Worked example: density of states near the Fermi level, density and lattice parameter a of crystals of the Cu3Au type that contain silver

This table gives calculated values of density of states near the Fermi level, density and lattice parameter a for 6 crystals of the Cu3Au type that contain silver. The calculations were done with optB88-vdW in SIESTA. The mean atomic mass is fixed by the formula alone, so it does not depend on the calculations.

\begin{tabular}{lrrrr}
\hline
crystal & mean atomic mass (u) & DOS within 0.2 eV of the Fermi level (states/eV per atom) & density (g/cm³) & a (Å) \\
\hline
Ag3Au & 130.15 & 0.27 & 12.1 & 4.16 \\
Ag3Bi & 133.15 & 0.31 & 10.4 & 4.39 \\
CoAg3 & 95.64 & 1.41 & 9.7 & 4.03 \\
Ag3Sn & 110.58 & 0.31 & 9.4 & 4.28 \\
MgAg3 & 86.98 & 0.28 & 8.1 & 4.15 \\
Al3Ag & 47.20 & 0.35 & 4.5 & 4.11 \\
\hline
\end{tabular}

The largest lattice parameter a in this table is that of Ag3Bi, 4.39 Å, while the smallest is that of CoAg3, 4.03 Å. The lattice parameter a and the mean atomic mass tend to rise together in this table, although not without exception. Compared with Ag3Au, Ag3Sn has the larger lattice parameter a (4.28 Å against 4.16 Å), yet its mean atomic mass of 110.58 u is lower than the 130.15 u of Ag3Au. Compare Ag3Au with MgAg3. Their lattice parameter a is almost identical, at 4.16 Å and 4.15 Å, yet the mean atomic mass is 130.15 u for Ag3Au and 86.98 u for MgAg3.